Crystals of three elements: calculated volume per atom and density

This table reports calculated volume per atom and density for 8 crystals of three elements. The calculations used PBEsol in the unnamed plane-wave code. The mean atomic mass is not a result of the calculations but follows directly from the chemical formula.

```
crystal     structure  mean atomic mass (u)  volume per atom (Å³)  density (g/cm³)
La11In9Ni4       Cmmm                 116.5                  26.0              7.4
Li3LaBi2        P-3m1                  96.3                  23.7              6.7
CuAuO2           R-3m                  73.1                  14.0              8.7
Al4Sb3As          R3m                  68.5                  27.5              4.1
Co3PtSi4           R3                  60.5                  11.5              8.8
Nb4MoN5          R-3m                  53.8                  10.4              8.6
Nb2CN            Imm2                  53.0                  11.0              8.0
Zn2SnO3          P3m1                  49.6                  13.7              6.0
```

The data show a tendency for the mean atomic mass to be higher in crystals whose volume per atom is larger. Comparing Al4Sb3As with Li3LaBi2 gives a counterexample. The volume per atom of Al4Sb3As (27.5 Å³) exceeds that of Li3LaBi2 (23.7 Å³), while the mean atomic mass of Al4Sb3As (68.5 u) is lower than that of Li3LaBi2 (96.3 u). The volume per atom ranges from 10.4 Å³ for Nb4MoN5 to 27.5 Å³ for Al4Sb3As.